I used SevenNet with SevenNet-l3i5 to calculate the maximum zone-centre phonon frequency without LO shift and mean nearest-neighbour distance of 10 crystals that contain copper, and the table lists the results.

| crystal | max. phonon at Γ, no LO shift (cm⁻¹) | mean nearest-neighbour distance (Å) |
|---|---|---|
| AlCuAg2 (I-4m2) | 183.85 | 2.81 |
| In3CuAg (P3m1) | 138.50 | 2.81 |
| In5CuSe8 (F-43m) | 187.90 | 2.64 |
| SrCaCu2Se4 (P4/mmm) | 194.60 | 2.63 |
| CuSn (NiAs type) | 198.87 | 2.63 |
| CoCu3Sn4 (P-3m1) | 234.51 | 2.59 |
| Cu3P (ReO3 type) | 507.43 | 2.18 |
| Tl2CuPb2O6 (I4/mmm) | 610.62 | 2.12 |
| LiCu2F4 (spinel) | 391.83 | 2.00 |
| V2FeCuO7 (C2) | 821.34 | 1.80 |

The table shows a general trend of smaller mean nearest-neighbour distances in crystals with higher maximum zone-centre phonon frequencies without LO shift. The tendency does not hold for Cu3P and LiCu2F4. The maximum zone-centre phonon frequency without LO shift is 507.43 cm⁻¹ for Cu3P and 391.83 cm⁻¹ for LiCu2F4, so it is higher for Cu3P, whereas the mean nearest-neighbour distance of Cu3P (2.18 Å) is larger than that of LiCu2F4 (2.00 Å).